# Calculated effective electron mass and mean nearest-neighbour distance of crystals that contain phosphorus

For 15 crystals that contain phosphorus, the effective electron mass and mean nearest-neighbour distance were determined by calculation. The method was LDA and the code was CP2K.

```
crystal              electron mass (mₑ)  mean nearest-neighbour distance (Å)
GaB2PN2 (P3m1)                     0.40                                 1.64
BP (zinc blende)                   0.30                                 1.94
B3AsP2 (Cm)                        0.33                                 1.95
AlBSbP (P3m1)                      0.26                                 2.14
Al2BAs2P (I-4m2)                   0.36                                 2.24
Ga2CuPS2 (I-4m2)                   0.10                                 2.28
Ga4AsP3 (I-42m)                    0.35                                 2.35
Al4AsP3 (R3m)                      0.31                                 2.36
AlGa2InP4 (Amm2)                   0.24                                 2.36
Al5GaAs3P3 (P3m1)                  0.34                                 2.38
Al2GaIn2P5 (Cm)                    0.34                                 2.38
Sc2Al2GaP5 (Imm2)                  0.82                                 2.38
AlInP2 (P3m1)                      0.34                                 2.39
Al7SbAs5P (R3m)                    0.35                                 2.43
Al2In2SbAsP2 (Pmm2)                0.10                                 2.47
```

Al2In2SbAsP2 shows the largest mean nearest-neighbour distance of the set (2.47 Å). At the other end lies GaB2PN2, with 1.64 Å. Comparison of the mean nearest-neighbour distance with the effective electron mass reveals no consistent trend across these crystals. For Ga4AsP3 and Sc2Al2GaP5, the mean nearest-neighbour distance differs only slightly (2.35 Å versus 2.38 Å), while the effective electron mass differs clearly (0.35 mₑ versus 0.82 mₑ).